**Crystals of space group Pm that contain sulfur: calculated effective hole mass and Poisson's ratio**

Here we gather the calculated effective hole mass and Poisson's ratio of 9 crystals of space group Pm that contain sulfur. Every value was obtained with rVV10 using the unnamed plane-wave code.

| crystal | hole mass (mₑ) | Poisson's ratio |
|---|---|---|
| Ge4Te3S | 0.17 | 0.265 |
| Pb4TeSeS2 | 0.22 | 0.308 |
| Al4Si4Te3S | 0.38 | 0.254 |
| InBiTeS2 | 0.45 | 0.320 |
| Ge4TeSe2S | 0.48 | 0.284 |
| ZrTiSe3S3 | 0.50 | 0.262 |
| Ge4SeS3 | 0.63 | 0.252 |
| Th2Se3S3 | 1.25 | 0.301 |
| ThSe2S | 1.44 | 0.309 |

InBiTeS2 stands out with a Poisson's ratio of 0.320, the highest in the table, while the Poisson's ratio of Ge4SeS3, at 0.252, is the lowest. The Poisson's ratio does not appear to follow the effective hole mass in any clear way for these crystals.